# The band gap and electron affinity of films with (001) faces

The band gap and electron affinity of 7 films with (001) faces are given in the table below. None of these values is measured: each was calculated with HSEsol in the unnamed plane-wave code. The geometries come from an earlier relaxation with PBEsol.

```
crystal      crystal structure                     film  band gap (eV)  electron affinity (eV)
GdNbO4(001)             I4_1/a                    5.5 Å           5.71                    2.51
ZrO2(001)                 Pnma                   19.4 Å           5.36                    1.80
HfTiO4(001)            P-42_1m                   18.5 Å           4.03                    1.98
NiWO4(001)                P2/c                    7.3 Å           3.10                    4.77
TiO2(001)                    –    7 Å, O at the surface           2.94                    4.27
Cs2O(001)                 Pnnm                    8.4 Å           1.04                    0.91
YbTe(001)                    –  12 Å, Yb at the surface           1.03                    3.29
```

Of the crystals in the table, NiWO4(001) has the largest electron affinity (4.77 eV) and Cs2O(001) has the smallest electron affinity (0.91 eV). For these crystals, the electron affinity and the band gap seem to vary independently of each other.